Using GPAW 26.7.0 with r2SCAN, I calculated the minimum direct gap and bulk modulus of 10 crystals that contain sodium, as listed below.

```
crystal      structure  minimum direct gap (eV)  bulk modulus (GPa)
Na3BiSe4         I-43m                     0.39                  22
CsNa2Bi        Heusler                     0.65                  17
NaLi5Bi2          P3m1                     1.04                  24
Na2HgSnSe3S         Cm                     1.14                  25
Na2CdSnSe3S         Cm                     1.48                  32
NaSnP           P6_3mc                     1.56                  34
KNaSe           P4/nmm                     2.67                  21
NaAlTe2          I-42d                     2.86                  24
NaGaS2           I-42d                     3.24                  39
NaMg2AlSe4       I-42m                     3.24                  43
```

The bulk modulus ranged from 17 GPa for CsNa2Bi up to 43 GPa for NaMg2AlSe4. There was a general tendency for a higher bulk modulus to go with a larger minimum direct gap. One exception was Na2HgSnSe3S: its bulk modulus was higher than that of KNaSe (25 GPa against 21 GPa), yet its minimum direct gap was smaller (1.14 eV against 2.67 eV). Na2CdSnSe3S and NaAlTe2 broke the trend as well: Na2CdSnSe3S had the higher bulk modulus (32 GPa against 24 GPa), yet its minimum direct gap was smaller than that of NaAlTe2 (1.48 eV against 2.86 eV). I split the table into the 3 crystals that contain bismuth and the remainder. The mean bulk modulus was 21 GPa for the first group and 31 GPa for the second.

These results said nothing about whether each crystal can actually be made. Some of them exist only on paper.